## Computed formation energy and mean nearest-neighbour distance across crystals that contain arsenic

For 10 crystals that contain arsenic we calculated the formation energy and mean nearest-neighbour distance with LDA in VASP 6.6.1, and the results are in the table below. The mean atomic mass in the table comes straight from the formula, not from the calculations.

```json
[
  {"crystal": "GaSb7As8", "structure": "Pm", "formation energy (eV/atom)": 0.001, "mean atomic mass (u)": 95.1, "mean nearest-neighbour distance (Å)": 2.677},
  {"crystal": "NbAs", "structure": "I4_1md", "formation energy (eV/atom)": -0.768, "mean atomic mass (u)": 83.9, "mean nearest-neighbour distance (Å)": 2.591},
  {"crystal": "GaIn7As8", "structure": "Pm", "formation energy (eV/atom)": -0.210, "mean atomic mass (u)": 92.1, "mean nearest-neighbour distance (Å)": 2.566},
  {"crystal": "Al2In2SbAs3", "structure": "Pm", "formation energy (eV/atom)": -0.255, "mean atomic mass (u)": 78.8, "mean nearest-neighbour distance (Å)": 2.520},
  {"crystal": "Ta2Nb2AsP3", "structure": "C2", "formation energy (eV/atom)": -0.969, "mean atomic mass (u)": 89.4, "mean nearest-neighbour distance (Å)": 2.513},
  {"crystal": "GaInAs2", "structure": "P3m1", "formation energy (eV/atom)": -0.231, "mean atomic mass (u)": 83.6, "mean nearest-neighbour distance (Å)": 2.481},
  {"crystal": "AlGaInAs3", "structure": "P3m1", "formation energy (eV/atom)": -0.306, "mean atomic mass (u)": 72.7, "mean nearest-neighbour distance (Å)": 2.462},
  {"crystal": "Al4SbAs2P", "structure": "P3m1", "formation energy (eV/atom)": -0.372, "mean atomic mass (u)": 51.3, "mean nearest-neighbour distance (Å)": 2.439},
  {"crystal": "B6Sb5As", "structure": "P3m1", "formation energy (eV/atom)": 0.346, "mean atomic mass (u)": 62.4, "mean nearest-neighbour distance (Å)": 2.199},
  {"crystal": "Al2GaAsN2", "structure": "I-4m2", "formation energy (eV/atom)": -0.703, "mean atomic mass (u)": 37.8, "mean nearest-neighbour distance (Å)": 2.018}
]
```

On the whole, the mean nearest-neighbour distance and the mean atomic mass go up together: a larger mean nearest-neighbour distance tends to come with a higher mean atomic mass. NbAs and GaIn7As8 go the other way. Although the mean nearest-neighbour distance of NbAs (2.591 Å) is larger than that of GaIn7As8 (2.566 Å), the mean atomic mass of NbAs (83.9 u) is lower than that of GaIn7As8 (92.1 u). GaSb7As8 comes out with the largest mean nearest-neighbour distance, at 2.677 Å, while Al2GaAsN2 has the smallest mean nearest-neighbour distance, at 2.018 Å.